Calculated with PBE+D3(BJ) in Quantum ESPRESSO 7.5, the refractive index and band gap of 12 crystals of three elements are collected in the table below. The crystal structures had been relaxed with PBEsol before these calculations. The mean atomic mass is not a calculated result but follows from the formula.

| crystal | long-wavelength refractive index | mean atomic mass (u) | band gap (eV) |
|---|---|---|---|
| Be4Te3Se (P-43m) | 2.690 | 62.2 | 1.887 |
| KBrO3 (R3m) | 1.733 | 33.4 | 3.588 |
| LaIO (P4/nmm) | 2.202 | 93.9 | 3.325 |
| Si2N2O (Cmc2_1) | 1.832 | 20.0 | 5.054 |
| Be4TeSe3 (P-43m) | 2.544 | 50.1 | 2.004 |
| KIO3 (R3m) | 2.017 | 42.8 | 2.196 |
| Cs2TeCl6 (Fm-3m) | 1.825 | 67.3 | 2.636 |
| Be2TeSe (P-4m2) | 2.623 | 56.1 | 1.804 |
| Na2BrCl (P4/mmm) | 1.652 | 40.3 | 4.638 |
| Ca3CdO4 (Cmmm) | 2.054 | 37.1 | 2.739 |
| Na3Cl2F (I4/mmm) | 1.529 | 26.5 | 5.010 |
| Al3InN4 (P3m1) | 2.293 | 31.5 | 1.478 |

- At 2.690, the refractive index of Be4Te3Se is the highest in the set. That of Na3Cl2F, 1.529, is the lowest.
- In general, a higher refractive index goes with a smaller band gap in this table.
- With a refractive index of 2.690, Be4Te3Se exceeds Al3InN4 (2.293) in this respect, yet the band gap of Be4Te3Se, 1.887 eV, is larger than that of Al3InN4, 1.478 eV.
- Si2N2O and Cs2TeCl6 have nearly the same refractive index (1.832 and 1.825) but clearly different band gaps: 5.054 eV and 2.636 eV.
- On average, the refractive index is 2.619 for the 3 crystals that contain selenium and 1.904 for the rest.